For 7 crystals of space group I-42m, we calculated the formation energy and lattice parameter a with PBE+D3(BJ), using the unnamed plane-wave code. The results are collected in the table. Unlike the other columns, the mean atomic mass comes straight from the formula and not from the calculations.

```
crystal    mean atomic mass (u)  formation energy (eV/atom)  a (Å)
Ge3SnS8                   49.42                      -0.408   5.03
ZrSn3O8                   47.95                      -2.057   5.08
ZrHf3O8                   62.89                      -3.477   5.08
ZrHf2SnO8                 57.91                      -3.011   5.09
GeSn3S8                   57.10                      -0.421   5.23
Zn3CdSe4                  78.05                      -0.453   5.97
ZnCd3Se4                  89.81                      -0.429   6.40
```

Of all crystals in the table, ZnCd3Se4 has the largest lattice parameter a (6.40 Å), and Ge3SnS8 has the smallest lattice parameter a (5.03 Å). If you compare the lattice parameter a and the mean atomic mass column, you will see that a larger lattice parameter a mostly goes with a higher mean atomic mass. GeSn3S8 and ZrHf3O8 go against this tendency. The lattice parameter a is 5.23 Å for GeSn3S8 and 5.08 Å for ZrHf3O8, so it is larger for GeSn3S8, but the mean atomic mass of GeSn3S8 is lower: 57.10 u compared with 62.89 u. The 4 crystals that contain tin have a mean lattice parameter a of 5.11 Å, the others one of 5.82 Å.